Listed below are 9 crystals of two elements with their maximum zone-centre phonon frequency without LO shift and volume per atom, as computed with r2SCAN+D3(BJ) in GPAW.

| crystal | max. phonon at Γ, no LO shift (cm⁻¹) | volume per atom (Å³) |
|---|---|---|
| SnTe2 (CdI2 type) | 158 | 30.5 |
| SbI3 (P6_3) | 175 | 43.6 |
| HgSe (P3_221) | 221 | 26.1 |
| MgI2 (CdI2 type) | 265 | 34.4 |
| GaAs (zinc blende) | 275 | 22.6 |
| GaSe (R3m) | 318 | 24.5 |
| SiTe2 (Ibam) | 415 | 34.3 |
| ZrS3 (P2_1/m) | 540 | 20.7 |
| SiH (P-3m1) | 2203 | 15.8 |

Crystals with a higher maximum zone-centre phonon frequency without LO shift generally have a smaller volume per atom. MgI2 departs from this tendency: its maximum zone-centre phonon frequency without LO shift is higher than that of SnTe2 (265 cm⁻¹ against 158 cm⁻¹), yet its volume per atom is larger (34.4 Å³ against 30.5 Å³). The tendency is also not followed by SiTe2 relative to HgSe: with a higher maximum zone-centre phonon frequency without LO shift (415 cm⁻¹ as opposed to 221 cm⁻¹), SiTe2 has a larger volume per atom (34.3 Å³ as opposed to 26.1 Å³).